We calculated the gap between filled and empty levels and distance to the site's neighbours of 12 point defects in crystals that contain lutetium. The calculations used r2SCAN and were run in VASP 6.6.1.

```
crystal    crystal structure                      defect  gap between filled and empty levels (eV)  mean distance to neighbours (Å)
LuVO4                 I4_1/a  La-doped, cell of 24 atoms                                      3.01                           2.4601
Lu6WO12                  R-3                     4.17% S                                      2.50                           2.5060
LuScB2S6                 R-3   Y-doped, cell of 40 atoms                                      2.00                           2.7443
LuScTa2O8                 P2  Mo-doped, cell of 24 atoms                                      0.80                           1.9910
LuAl2BiO6                 R3  Sn-doped, cell of 40 atoms                                      0.69                           2.2806
Lu4S5O                    C2                      20% As                                      0.41                           2.8664
LuYTa2O8                  C2  Ir-doped, cell of 24 atoms                                      0.34                           1.9334
LuTlSe2                 R-3m                       25% P                                      0.00                           2.7916
RbLuO2                  R-3m                    14.3% Hf                                      0.00                           2.1338
LuYN2                  P-3m1                     5.56% S                                      0.00                           2.6158
NaLuS2                  R-3m  Bi-doped, cell of 28 atoms                                      0.00                           3.0105
LuAl3O6                   R3  Hg-doped, cell of 40 atoms                                      0.00                           2.3058
```

In this table, the distance to the site's neighbours and the gap between filled and empty levels show no clear relation.